Computed minimum direct gap and effective hole mass for a set of crystals of three elements

The following table collects minimum direct gap and effective hole mass for 10 crystals of three elements. These are calculated values, obtained with PBE using GPAW 26.7.0. These calculations start from structures that had been relaxed with r2SCAN, not with the method used for the values themselves.

```
crystal   structure  minimum direct gap (eV)  hole mass (mₑ)
Cs3AuTe    P6_3/mmc                      2.0           2.775
CsCu2Br3       Cmcm                      1.5           1.833
Na3SbS4       I-43m                      2.0           1.004
MgGeN2         R-3m                      2.9           0.694
ScAgO2         R-3m                      2.8           0.676
Al2Hg3S6         R3                      1.1           0.636
Cd6SeS5        P3m1                      0.8           0.376
B2PN           P3m1                      1.1           0.330
HfSi2C3        P3m1                      0.6           0.325
Pb6SeS5       P-6m2                      1.3           0.288
```

Crystals with a larger effective hole mass tend to have a larger minimum direct gap as well. An exception is CsCu2Br3. Its effective hole mass (1.833 mₑ) is larger than that of ScAgO2 (0.676 mₑ), while its minimum direct gap (1.5 eV) is smaller than that of ScAgO2 (2.8 eV).